Calculated density of states near the Fermi level and work function of films with (001) faces

Listed here are 10 films with (001) faces with their density of states near the Fermi level and work function. The values were calculated with PBE, using SIESTA.

\begin{tabular}{lrrrr}
\hline
crystal & crystal structure & film & DOS within 0.2 eV of the Fermi level (states/eV per atom) & work function (eV) \\
\hline
Pt2Ir(001) & Immm & 4.2 Å & 2.7 & 5.21 \\
Pd(001) & – & 10 Å, Pd at the surface & 2.2 & 4.91 \\
Sr2AuC(001) & Cmcm & 5.0 Å & 1.6 & 2.37 \\
Hf2Cd(001) & I4/mmm & 20.6 Å & 1.0 & 3.56 \\
MnO2(001) & rutile & 4.3 Å & 0.7 & 5.11 \\
Ti2N(001) & I4\_1/amd & 6.7 Å & 0.7 & 3.16 \\
NiCu4(001) & C2/m & 5.4 Å & 0.5 & 4.32 \\
RhGe(001) & Pnma & 9.7 Å & 0.5 & 4.33 \\
PtSi(001) & Pnma & 9.0 Å & 0.5 & 4.72 \\
GaPt(001) & – & 8 Å, Pt at the surface & 0.3 & 4.56 \\
\hline
\end{tabular}

The work function is largest for Pt2Ir(001) and smallest for Sr2AuC(001), the two values being 5.21 eV and 2.37 eV. Within this set, knowing the density of states near the Fermi level of a crystal says little about its work function. Splitting the table gives a mean work function of 4.83 eV for the 3 crystals that contain platinum and of 3.97 eV for all others.